Results for the volume per atom, formation energy and maximum atomic spin moment of crystals of three elements

We calculated the volume per atom, formation energy and maximum atomic spin moment of 12 crystals of three elements with PBE+U, using VASP, and collected the results in the table below.

| crystal | structure | volume per atom (Å³) | formation energy (eV/atom) | max. spin moment of an atom (μB) |
|---|---|---|---|---|
| Gd2Al2Fe15 | R-3m | 13.5 | −0.079 | 7.07 |
| EuInCu5 | R-3m | 16.7 | −0.135 | 6.71 |
| EuNi4Ge2 | P4_2/mnm | 14.8 | −0.364 | 6.67 |
| EuInRh | Pnma | 23.7 | −0.503 | 6.73 |
| CdNi3O4 | P1 | 11.5 | −0.945 | 1.76 |
| Ni2WO6 | P4_2/mnm | 10.7 | −1.469 | 1.50 |
| MgCr7O12 | Im-3 | 10.3 | −2.147 | 3.06 |
| EuIBr | Pnma | 33.9 | −2.174 | 6.74 |
| Na3V4O8 | Pmmn | 11.8 | −2.368 | 1.84 |
| CaCo2F8 | I4/mmm | 20.6 | −2.689 | 3.20 |
| Mg4V2O9 | P-3c1 | 10.3 | −2.765 | 0.00 |
| LaMnF7 | P2_1 | 15.7 | −3.421 | 2.95 |

Across the table, the volume per atom and the maximum atomic spin moment mostly increased together. The comparison of CaCo2F8 with Gd2Al2Fe15 ran counter to this: a volume per atom of 20.6 Å³ against 13.5 Å³ came with a maximum atomic spin moment of 3.20 μB against 7.07 μB, so the maximum atomic spin moment of CaCo2F8 was smaller. CdNi3O4 and MgCr7O12 formed a further exception: the volume per atom of CdNi3O4 was larger (11.5 Å³ against 10.3 Å³), whereas its maximum atomic spin moment was smaller (1.76 μB against 3.06 μB). The extremes of the maximum atomic spin moment were 7.07 μB for Gd2Al2Fe15 and 0.00 μB for Mg4V2O9.